Results for vanadium-doped crystals that contain selenium: distance to the site's neighbours and change in volume per atom

We calculated distance to the site's neighbours and change in volume per atom for 9 vanadium-doped crystals that contain selenium. All values come from rev-vdW-DF2 calculations carried out in VASP.

\begin{tabular}{lrrrr}
\hline
crystal & crystal structure & defect & mean distance to neighbours (Å) & change in volume (\%) \\
\hline
W2TeSe3 & P3m1 & V-doped, cell of 24 atoms & 2.58 & -0.37 \\
PtSe2 & CdI2 type & V-doped, +1.5\% biaxial strain in the (0001) plane, cell of 27 atoms & 2.54 & 1.29 \\
ZrTiSeS3 & P3m1 & V-doped, cell of 24 atoms & 2.41 & -3.54 \\
WMoTeSe3 & P3m1 & V-doped, cell of 24 atoms & 2.58 & -0.60 \\
NbMoSe2S2 & P-6m2 & V-doped, cell of 24 atoms & 2.49 & -0.23 \\
TiPbSe2S2 & P3m1 & V-doped, cell of 24 atoms & 2.43 & -1.79 \\
HfMoTeSe3 & P3m1 & V-doped, cell of 24 atoms & 2.53 & -0.57 \\
TiPtSe2S2 & P-3m1 & V-doped, cell of 24 atoms & 2.45 & -1.59 \\
MoTeSe & P-6m2 & V-doped, cell of 24 atoms & 2.52 & -0.80 \\
\hline
\end{tabular}

As a rule, though not without exceptions, the change in volume per atom is larger for crystals whose distance to the site's neighbours is larger. A departure from this pattern is seen for V-doped WMoTeSe3 and V-doped NbMoSe2S2. Their distances to the site's neighbours are 2.58 Å and 2.49 Å, so V-doped WMoTeSe3 has the larger distance to the site's neighbours, but the changes in volume per atom are -0.60 % and -0.23 %, so the change in volume per atom of V-doped WMoTeSe3 is smaller.